Calculated mean nearest-neighbour distance, net spin moment per atom and Fermi velocity for crystals that contain silicon

This memo covers 6 crystals that contain silicon. For each one the table gives mean nearest-neighbour distance, net spin moment per atom and Fermi velocity, as calculated with r2SCAN in the unnamed plane-wave code.

```
crystal,structure,mean nearest-neighbour distance (Å),net moment per atom (μB),mean Fermi velocity (×10⁵ m/s)
FeCo2Si,Heusler,2.42,1.50,8.9
TiPtSi,half-Heusler,2.54,0.09,2.1
HfVSiC,R3m,2.25,0.22,3.7
MnCoIrSi,F-43m,2.52,1.25,6.6
CrCo2Si,Heusler,2.42,1.00,2.5
MnCo2Si,Heusler,2.42,1.25,5.7
```

For Fermi velocity, the range runs from 2.1 ×10⁵ m/s for TiPtSi up to 8.9 ×10⁵ m/s for FeCo2Si. Sorting by net spin moment per atom mostly sorts by Fermi velocity as well: crystals with a larger net spin moment per atom generally show a higher Fermi velocity. CrCo2Si and HfVSiC are a case where it does not hold. CrCo2Si has 1.00 μB for net spin moment per atom and HfVSiC has 0.22 μB, yet the Fermi velocity of CrCo2Si is lower, at 2.5 ×10⁵ m/s against 3.7 ×10⁵ m/s.